## Computed elastic constant C11 and Young's modulus of crystals of space group F-43m

What you see in the table are the elastic constant C11 and Young's modulus of 10 crystals of space group F-43m, calculated with PBE using VASP 6.6.1.

| crystal | C11 (GPa) | Young's modulus (GPa) |
|---|---|---|
| TaMnAlRh | 372 | 293.29 |
| AlNiWMo | 236 | 130.08 |
| AlNiCu2 | 151 | 101.53 |
| Al5AuS8 | 113 | 89.97 |
| NiCuAgSn | 124 | 72.05 |
| GeSnO4 | 101 | 51.73 |
| NaLiSiH6 | 56 | 50.50 |
| KNaTiF6 | 64 | 42.20 |
| CsRbSiF6 | 26 | 18.13 |
| CsRbZrCl6 | 14 | 11.47 |

If you sort by Young's modulus, the elastic constant C11 tends to climb along with it. It is a tendency, not a strict rule. Not every pair fits. For Al5AuS8 the Young's modulus is 89.97 GPa and for NiCuAgSn it is 72.05 GPa, so Al5AuS8 is ahead there. Its elastic constant C11, however, is lower: 113 GPa for Al5AuS8, 124 GPa for NiCuAgSn.

One caution: from calculations like these we cannot tell whether all of these crystals can be made, and some of them exist only on paper.